# Lattice parameter a and density for a set of crystals of space group Pm-3

For this exercise we computed the lattice parameter a and density of 17 crystals of space group Pm-3 with PBEsol, using GPAW, and collected the results in the following table.

<table>
<tr><th>crystal</th><th>a (Å)</th><th>density (g/cm³)</th></tr>
<tr><td>Zr6ZnPd</td><td>5.4096</td><td>7.543</td></tr>
<tr><td>Zr6ZnPt</td><td>5.3981</td><td>8.528</td></tr>
<tr><td>Zr6ZnNi</td><td>5.3644</td><td>7.222</td></tr>
<tr><td>Nb6BiSb</td><td>5.2667</td><td>10.096</td></tr>
<tr><td>Ta6SnSb</td><td>5.2522</td><td>15.199</td></tr>
<tr><td>MgNb6In</td><td>5.2377</td><td>8.050</td></tr>
<tr><td>Nb6AlIn</td><td>5.1976</td><td>8.269</td></tr>
<tr><td>Nb6GaSn</td><td>5.1875</td><td>8.872</td></tr>
<tr><td>Nb6SiPb</td><td>5.1847</td><td>9.445</td></tr>
<tr><td>Nb6AlGa</td><td>5.1283</td><td>8.054</td></tr>
<tr><td>Al7Mo</td><td>5.0188</td><td>3.741</td></tr>
<tr><td>AgPtMo6</td><td>4.9680</td><td>11.900</td></tr>
<tr><td>AlPtMo6</td><td>4.9416</td><td>10.978</td></tr>
<tr><td>NiRuMo6</td><td>4.8853</td><td>10.474</td></tr>
<tr><td>V6GaGe</td><td>4.7299</td><td>7.030</td></tr>
<tr><td>V6GaSi</td><td>4.7011</td><td>6.448</td></tr>
<tr><td>Cr6AlGa</td><td>4.5475</td><td>7.216</td></tr>
</table>

As for the lattice parameter a, the two ends of the range are marked by Zr6ZnPd with 5.4096 Å and by Cr6AlGa with 4.5475 Å. The density and the lattice parameter a do not appear to be related in any clear way for these crystals. Consider the series Zr6ZnNi 5.3644 Å, Zr6ZnPd 5.4096 Å, Zr6ZnPt 5.3981 Å, in which a single element is replaced by the next one down its group. The lattice parameter a goes up at some steps and down at others.